Below are elastic constant C11, Young's modulus and volume per atom for 12 crystals that contain nitrogen. The values come from r2SCAN+D3(BJ)-ATM calculations run in the unnamed plane-wave code. Mean atomic masses come from the formulas, not from the calculations.

| crystal | mean atomic mass (u) | C11 (GPa) | Young's modulus (GPa) | volume per atom (Å³) |
|---|---|---|---|---|
| ZnSiN2 (P3m1) | 30.37 | 345 | 261.83 | 10.371 |
| TaNbN2 (P-6m2) | 75.47 | 664 | 563.97 | 10.566 |
| MgSiN2 (P3m1) | 20.10 | 324 | 232.47 | 10.722 |
| AlBPN (P3m1) | 20.69 | 395 | 308.18 | 11.385 |
| Ge3Sn3N8 (R-3m) | 49.01 | 419 | 350.90 | 11.445 |
| Sc4InN5 (I4/m) | 36.47 | 393 | 362.72 | 11.545 |
| GaBPN (P3m1) | 31.38 | 373 | 310.68 | 11.699 |
| ZrN (rock salt) | 52.62 | 570 | 405.77 | 11.982 |
| InBPN (P3m1) | 42.65 | 259 | 201.89 | 13.768 |
| ScInN2 (P3m1) | 46.95 | 234 | 134.42 | 14.820 |
| Al2PN (R3m) | 24.74 | 218 | 171.08 | 14.883 |
| In4SbN3 (P-43m) | 77.88 | 126 | 77.66 | 19.419 |

The Young's modulus ranges from 77.66 GPa for In4SbN3 to 563.97 GPa for TaNbN2. Crystals with a higher Young's modulus mostly have a higher elastic constant C11 as well. Against the trend, Sc4InN5 has a higher Young's modulus than AlBPN, 362.72 GPa against 308.18 GPa, and an elastic constant C11 that is lower, 393 GPa against 395 GPa. No steady trend in Young's modulus appears down the group: AlBPN 308.18 GPa, GaBPN 310.68 GPa, InBPN 201.89 GPa. Split the table into the 4 crystals that contain indium and the rest. The mean Young's modulus is 194.17 GPa in the first group and 325.61 GPa in the second.